### Table of change in volume per atom and distance to the site's neighbours: point defects in crystals that contain chlorine

The table lists 8 point defects in crystals that contain chlorine with their change in volume per atom and distance to the site's neighbours, all calculated with PBE in VASP.

```
crystal   crystal structure                                                                defect  change in volume (%)  mean distance to neighbours (Å)
Rb2TiCl6              Fm-3m                                            Ga-doped, cell of 36 atoms                 -0.54                             2.39
Cs2PbCl6              Fm-3m                                            Ga-doped, cell of 36 atoms                 -1.66                             2.39
LiAg3Cl4              P-43m                                                              8.33% Mg                  0.42                             2.39
K4NaCl5                R-3m                                            Se-doped, cell of 30 atoms                  1.49                             3.30
Mg2PCl                  R3m  Te-doped, +1.2% biaxial strain in the (0001) plane, cell of 28 atoms                  4.19                             2.82
CuCl            zinc blende                                             S-doped, cell of 32 atoms                 -0.01                             2.17
Cs2HfCl6              Fm-3m                                             S-doped, cell of 36 atoms                  0.23                             2.49
AgCl              rock salt                                                              12.5% Hg                  3.10                             2.96
```

- On the whole, the distance to the site's neighbours rises with the change in volume per atom: where the change in volume per atom is larger, the distance to the site's neighbours tends to be larger too.
- This does not hold for Te-doped Mg2PCl against Se-doped K4NaCl5. With 4.19 % its change in volume per atom is larger than the 1.49 % of Se-doped K4NaCl5, but its distance to the site's neighbours is smaller: 2.82 Å compared with 3.30 Å.
- The tendency also breaks for S-doped CuCl and Ga-doped Cs2PbCl6. The change in volume per atom is larger for S-doped CuCl (-0.01 %) than for Ga-doped Cs2PbCl6 (-1.66 %), yet the distance to the site's neighbours is smaller for S-doped CuCl (2.17 Å) than for Ga-doped Cs2PbCl6 (2.39 Å).
- No crystal here has a distance to the site's neighbours above that of Se-doped K4NaCl5, which is 3.30 Å, and none has one below that of S-doped CuCl, which is 2.17 Å.